## Table of band gaps for crystals of four elements

The 9 crystals of four elements below are listed with their band gaps, computed by PBE0+D3(BJ)-ATM in the unnamed code. Before the calculations reported here, each structure was relaxed using r2SCAN. The mean atomic mass is fixed by the formula and does not depend on the calculations.

| crystal | structure | band gap (eV) | mean atomic mass (u) |
|---|---|---|---|
| Sc2TaVO8 | I-4 | 4.78 | 37.48 |
| Ba2NbInO6 | P4/mmm | 2.01 | 57.84 |
| Zr2NbVO8 | I-4 | 3.35 | 37.86 |
| Ba2TaInO6 | P4/mmm | 2.63 | 66.64 |
| Mg4SiGeO8 | F-43m | 6.68 | 23.28 |
| Mg4TiSiO8 | F-43m | 7.31 | 21.51 |
| LaYAl2O6 | R32 | 6.93 | 37.78 |
| AlGa2SbAs2 | P3m1 | 1.29 | 73.01 |
| Hf2NbVO8 | I-4 | 3.42 | 52.40 |

A larger band gap mostly goes with a lower mean atomic mass in these crystals. A deviation: Ba2TaInO6 has band gap 2.63 eV and mean atomic mass 66.64 u, while Ba2NbInO6 has band gap 2.01 eV and mean atomic mass 57.84 u. Although the band gap of Ba2TaInO6 is larger, its mean atomic mass is higher.